Calculated defect formation energy, maximum shift of a host atom and density of states near the Fermi level for hydrogen interstitials in crystals that contain tin

We calculated defect formation energy, maximum shift of a host atom and density of states near the Fermi level for 15 hydrogen interstitials in crystals that contain tin with PBEsol, running the unnamed code. The values follow.

```
crystal    crystal structure                            defect  defect formation energy (eV)  max. shift of a host atom (Å)  DOS within 0.4 eV of the Fermi level (states/eV per atom)
La5Sn3              P6_3/mcm  H interstitial, cell of 33 atoms                        -1.079                           0.02                                                       1.06
Ir3SnO8                 P2/m  H interstitial, cell of 25 atoms                        -0.056                           0.27                                                       0.36
Sn4S5                   I4/m  H interstitial, cell of 37 atoms                        -0.108                           0.15                                                       0.36
Si2Ge7Sn5                R3m  H interstitial, cell of 43 atoms                         1.002                           1.96                                                       0.17
GaCu6Sn                P-6m2  H interstitial, cell of 25 atoms                         0.398                           0.05                                                       0.28
Si3GeSnC3                R3m  H interstitial, cell of 33 atoms                         0.371                           0.30                                                       0.11
Pt2Sn3              P6_3/mmc  H interstitial, cell of 31 atoms                         0.800                           0.18                                                       0.30
Cu3Sn               P6_3/mmc  H interstitial, cell of 25 atoms                         0.747                           0.12                                                       0.26
Ge3Sn                   P3m1  H interstitial, cell of 37 atoms                         1.005                           0.46                                                       0.17
Si8Ge5Sn                 R3m  H interstitial, cell of 43 atoms                         1.052                           0.31                                                       0.09
SiSn                    Ama2  H interstitial, cell of 49 atoms                         0.233                           0.35                                                       0.37
CuSn               NiAs type  H interstitial, cell of 33 atoms                         0.697                           0.16                                                       0.31
CuPd2Sn                 Pmmm  H interstitial, cell of 33 atoms                        -0.129                           0.02                                                       0.45
AuSn4                   C2/c  H interstitial, cell of 31 atoms                         0.634                           0.39                                                       0.39
Ag4SnBi                F-43m  H interstitial, cell of 25 atoms                         0.402                           0.25                                                       0.31
```

Of all entries, the H interstitial in Si8Ge5Sn has the highest defect formation energy (1.052 eV) and the H interstitial in La5Sn3 the lowest (-1.079 eV). Density of states near the Fermi level and defect formation energy tend to move in opposite directions in this table. The H interstitial in Pt2Sn3 and the H interstitial in Si3GeSnC3 go against this tendency. The density of states near the Fermi level of the H interstitial in Pt2Sn3 is 0.30 states/eV per atom and that of the H interstitial in Si3GeSnC3 is 0.11 states/eV per atom, but the defect formation energy of the H interstitial in Pt2Sn3, 0.800 eV, is higher than that of the H interstitial in Si3GeSnC3, 0.371 eV. Neutral defects only. Their energies are for atoms exchanged with the pure elements.